## Density of states near the Fermi level and substitution energy of phosphorus-doped crystals

Using VASP, the density of states near the Fermi level and substitution energy were calculated at the r2SCAN level for 16 phosphorus-doped crystals, and the values are summarised in the following table.

| crystal | crystal structure | defect | DOS within 0.4 eV of the Fermi level (states/eV per atom) | substitution energy (eV) |
|---|---|---|---|---|
| BaRuO3 | P6_3/mmc | P-doped, cell of 30 atoms | 0.59 | 4.44 |
| Ta5NbN3 | Cm | P-doped, cell of 27 atoms | 0.39 | 3.71 |
| TaN | WC type | P-doped, cell of 36 atoms | 0.04 | 3.14 |
| WB3 | R-3m | P-doped, cell of 32 atoms | 0.15 | 2.67 |
| ThSiS | I4/mmm | P-doped, cell of 30 atoms | 0.19 | 1.66 |
| Ag3BiTe4 | C2/m | P-doped, cell of 24 atoms | 0.44 | 1.22 |
| W2MoN3 | R32 | P-doped, cell of 24 atoms | 0.48 | 0.94 |
| GeSn | P-3m1 | P-doped, cell of 36 atoms | 0.22 | 0.58 |
| PdTe | NiAs type | P-doped, cell of 32 atoms | 0.49 | 0.57 |
| AuSb2 | Pa-3 | P-doped, cell of 24 atoms | 0.39 | 0.54 |
| Cu3SbSe4 | I-42m | P-doped, cell of 32 atoms | 0.28 | 0.47 |
| Nb3Se4 | P6_3/m | P-doped, cell of 42 atoms | 0.42 | 0.12 |
| Pd2As | P-62m | P-doped, cell of 27 atoms | 0.50 | -0.10 |
| MgB2 | P6/mmm | P-doped, cell of 72 atoms | 0.20 | -0.41 |
| Si3GeC2 | Cmc2_1 | P-doped, cell of 24 atoms | 0.17 | -0.48 |
| La6Bi3SbAs2 | C2/m | P-doped, cell of 36 atoms | 0.13 | -0.65 |

The highest density of states near the Fermi level in the table is that of P-doped BaRuO3 (0.59 states/eV per atom), and the lowest is that of P-doped TaN (0.04 states/eV per atom). The density of states near the Fermi level gives no useful indication of the substitution energy for the crystals listed here. All defects are treated in the neutral charge state, with the elemental phases as the reservoirs for added or removed atoms.